For 6 films that contain copper, we calculated the density of states near the Fermi level and work function. The calculations used r2SCAN+D3(BJ) and were carried out in GPAW. The geometries used here were relaxed in advance with PBEsol.

\begin{tabular}{lrrrr}
\hline
crystal & crystal structure & film & DOS within 0.2 eV of the Fermi level (states/eV per atom) & work function (eV) \\
\hline
Al2Cu(101) & I4/mcm & 9.4 Å & 0.35 & 4.61 \\
CuSn(001) & – & 7 Å, Sn at the surface & 0.28 & 3.81 \\
CuF2(010) & P2\_1/c & 4.6 Å & 0.84 & 7.35 \\
Al5Cu7Sn2(11-20) & – & 10 Å, Sn at the surface & 0.20 & 4.42 \\
AlCu(001) & – & 7 Å, Al at the surface & 0.46 & 4.50 \\
Cu3Se2(100) & P-42\_1m & 6.2 Å & 0.68 & 5.53 \\
\hline
\end{tabular}

- The work function is largest for CuF2(010) (7.35 eV) and smallest for CuSn(001) (3.81 eV).
- In most cases, the crystals with the higher density of states near the Fermi level also show the larger work function.
- CuSn(001) and Al5Cu7Sn2(11-20) go against this tendency. CuSn(001) has the higher density of states near the Fermi level, 0.28 states/eV per atom against 0.20 states/eV per atom. Yet its work function is smaller, 3.81 eV against 4.42 eV.